The density and mean nearest-neighbour distance shown here were obtained from PET-OMAD-S calculations in UPET for 18 crystals that contain copper. No calculation was needed for the mean atomic mass, as it was obtained from the formula of each crystal.

| crystal | density (g/cm³) | mean nearest-neighbour distance (Å) | mean atomic mass (u) |
|---|---|---|---|
| LiCuO (I4/mmm) | 4.3 | 1.8724 | 28.83 |
| RbCuO (I4/mmm) | 4.3 | 2.1522 | 55.00 |
| Cu2ClF (P4/mmm) | 5.6 | 2.2130 | 45.38 |
| RbHfCuN2 (P-4m2) | 6.6 | 2.2691 | 71.10 |
| LiCuBrCl (P3m1) | 3.7 | 2.3576 | 46.46 |
| GaIn4CuS8 (F-43m) | 4.8 | 2.3875 | 60.64 |
| Cu2AuBr3 (P3m1) | 6.6 | 2.4071 | 93.96 |
| CuSi4 (Ccce) | 4.1 | 2.4229 | 35.18 |
| Al3Cu4Ru3 (Pm) | 8.4 | 2.4744 | 63.83 |
| Cu3SbSe4 (P-43m) | 6.5 | 2.5245 | 78.54 |
| YAl6Cu6 (Immm) | 5.7 | 2.5697 | 48.62 |
| In2NiCu2Ag3 (R3m) | 9.9 | 2.6166 | 92.38 |
| CoCuAgSn (Pmmm) | 10.0 | 2.6352 | 87.26 |
| CuAu (CsCl type) | 15.3 | 2.6390 | 130.26 |
| Cu2AgAuPd2Sn2 (Pm) | 11.4 | 2.6997 | 110.27 |
| Cu2AgPd3Sn2 (Pm) | 10.6 | 2.7033 | 98.96 |
| InCu (CsCl type) | 8.9 | 2.7865 | 89.18 |
| K2CuSb (Cmcm) | 3.5 | 3.0136 | 65.88 |

Crystals with a higher density tended to have a higher mean atomic mass as well. Cu2ClF and K2CuSb went against this. With 5.6 g/cm³, Cu2ClF had a higher density than K2CuSb, which had 3.5 g/cm³. Even so, the mean atomic mass of Cu2ClF, 45.38 u, was lower than that of K2CuSb, 65.88 u. The lower density of K2CuSb came from the space its atoms occupied. Its volume per atom was 31.335 Å³, compared with 13.514 Å³ for Cu2ClF, and this outweighed the higher atomic mass. Another exception was Al3Cu4Ru3 compared with Cu3SbSe4. With 8.4 g/cm³, Al3Cu4Ru3 had the higher density (against 6.5 g/cm³ for Cu3SbSe4), yet we obtained a lower mean atomic mass for Al3Cu4Ru3, 63.83 u against 78.54 u. Even with heavier atoms, Cu3SbSe4 ended up less dense than Al3Cu4Ru3. The reason was the volume per atom, which was 20.007 Å³ for Cu3SbSe4 and only 12.665 Å³ for Al3Cu4Ru3. CuAu came out with the highest density, 15.3 g/cm³, and K2CuSb with the lowest density, 3.5 g/cm³.